**Values of effective electron mass, elastic constant C33 and elastic constant C44 across crystals of space group R3**

This table holds the effective electron mass, elastic constant C33 and elastic constant C44 for 6 crystals of space group R3. None of it is measured: the numbers were computed with PBE, using CP2K.

```
crystal    electron mass (mₑ)  C33 (GPa)  C44 (GPa)
HfZn2GeO6               0.296      260.1       86.7
TiZn2GeO6               1.421      248.3       70.5
Mg2HfGeO6               0.431      223.5       68.9
MgCdSn2O6               0.198      170.4       41.5
GaIn2BiO6               0.584      168.8       46.9
CsNaPb2F6               0.723       37.8       15.1
```

As far as this table goes, the elastic constant C33 and the effective electron mass are not related in any obvious way. No crystal in the table has an effective electron mass above that of TiZn2GeO6 (1.421 mₑ) or below that of MgCdSn2O6 (0.198 mₑ).